### Calculated density of states near the Fermi level and work function of films with (100) faces

Each row is one of 14 films with (100) faces, and the columns give its density of states near the Fermi level and work function as calculated with PBE using Quantum ESPRESSO 7.5.

```
crystal         crystal structure                     film  DOS within 0.2 eV of the Fermi level (states/eV per atom)  work function (eV)
CrO2(100)                P4_2/mnm                   11.1 Å                                                       0.36                 6.1
LaNi2B2C(100)              I4/mmm                    7.6 Å                                                       0.40                 3.8
Zr2HfN3(100)               P2_1/m                   16.8 Å                                                       0.42                 3.8
TiCoNiSi6(100)               I4mm                    7.3 Å                                                       0.43                 4.7
NbW2Si6(100)                 C2/m                   16.0 Å                                                       0.44                 4.3
AlPd4Si3(100)                   –  11 Å, Al at the surface                                                       0.47                 4.2
CuS2(100)                    Pnnm                    9.4 Å                                                       0.54                 5.2
CoNiSi2(100)                 P2_1                    8.9 Å                                                       0.60                 4.9
NbSiAs(100)                P4/nmm                    5.3 Å                                                       0.87                 4.5
Hf2AlNi2(100)              P4/mbm                    3.5 Å                                                       1.00                 3.7
Co2SeC(100)                Pmn2_1                    4.2 Å                                                       1.03                 5.0
FeNiPt(100)                  Imm2                    4.0 Å                                                       1.09                 4.7
FeCoN(100)                 Pmn2_1                    4.2 Å                                                       1.18                 4.6
TiW(100)                   P2_1/m                    8.2 Å                                                       1.26                 3.6
```

TiW(100) has the highest density of states near the Fermi level, 1.26 states/eV per atom, and CrO2(100) the lowest, 0.36 states/eV per atom. Sorting by work function does not sort the crystals by density of states near the Fermi level in any clear way, so the two seem unrelated in this table.